Table of formation energy, density and volume per atom for crystals of space group C2 that contain molybdenum

For 7 crystals of space group C2 that contain molybdenum, the formation energy, density and volume per atom were calculated with PET-OMAD-S, using UPET, and are collected in the table below. Note on the mass column: these values follow from the formulas and are not calculated results.

<table>
<tr><th>crystal</th><th>mean atomic mass (u)</th><th>formation energy (eV/atom)</th><th>density (g/cm³)</th><th>volume per atom (Å³)</th></tr>
<tr><td>Ti3MoSi2C6</td><td>31</td><td>0.03</td><td>4.24</td><td>12.01</td></tr>
<tr><td>W3Mo5</td><td>129</td><td>0.00</td><td>13.83</td><td>15.48</td></tr>
<tr><td>TaAl2W3Mo2</td><td>122</td><td>−0.13</td><td>13.21</td><td>15.38</td></tr>
<tr><td>TiMoSi2Ge2</td><td>58</td><td>−0.47</td><td>6.68</td><td>14.30</td></tr>
<tr><td>Ti2TaNbMo2Si12</td><td>50</td><td>−0.62</td><td>6.02</td><td>13.78</td></tr>
<tr><td>Hf5TiMo2N4</td><td>99</td><td>−1.15</td><td>11.82</td><td>13.91</td></tr>
<tr><td>Hf3Ti3Mo2N4</td><td>77</td><td>−1.18</td><td>9.66</td><td>13.28</td></tr>
</table>

- There is a general trend in the table. When the volume per atom is larger, the density is in most cases higher as well.
- Compare TiMoSi2Ge2 with Hf5TiMo2N4: the volume per atom is larger for TiMoSi2Ge2 (14.30 Å³) than for Hf5TiMo2N4 (13.91 Å³), while the density of TiMoSi2Ge2 (6.68 g/cm³) is lower than that of Hf5TiMo2N4 (11.82 g/cm³). This is an exception to the tendency.
- The mean atomic mass in u, divided by the volume per atom in Å³ and multiplied by 1.6605, gives the density in g/cm³.
- Ti2TaNbMo2Si12 and Hf5TiMo2N4 almost share a volume per atom (13.78 Å³, 13.91 Å³), while their density values, 6.02 g/cm³ and 11.82 g/cm³, lie clearly apart.